This table collects 12 crystals that contain lead. Their minimum direct gaps were calculated with FLEUR at the PBEsol level. The geometries going into these calculations come from a prior relaxation with HSE06. Unlike the other columns, the mean atomic mass is worked out from the formula alone.

\begin{tabular}{lrrr}
\hline
crystal & structure & mean atomic mass (u) & minimum direct gap (eV) \\
\hline
ZrPb2O4 & I4/mmm & 81.4 & 1.8 \\
Ba4PbO5 & I4/m & 83.7 & 2.5 \\
MgPb2S3 & Immm & 89.1 & 1.2 \\
Sr2PbO4 & I4/mmm & 63.8 & 1.9 \\
CaSn2PbO6 & P4/mmm & 58.1 & 1.6 \\
ZnCdPbSe3 & P3m1 & 103.7 & 1.3 \\
ZnHgPbSe3 & P3m1 & 118.3 & 0.7 \\
SrPbO2 & P-3m1 & 81.7 & 0.9 \\
PbTe & rock salt & 167.4 & 0.7 \\
PbS2 & Fd-3m & 90.4 & 0.4 \\
Ca2PbO4 & I4/mmm & 50.2 & 2.0 \\
ScTaPb2O6 & Fm-3m & 73.6 & 2.5 \\
\hline
\end{tabular}

The mean minimum direct gap is 1.9 eV for the 7 crystals that contain oxygen and 0.9 eV for all the others. Looking at minimum direct gap and mean atomic mass side by side, most crystals with a larger minimum direct gap show a lower mean atomic mass. One exception is Ba4PbO5. Its minimum direct gap is larger than that of CaSn2PbO6 (2.5 eV against 1.6 eV), yet its mean atomic mass is higher (83.7 u against 58.1 u).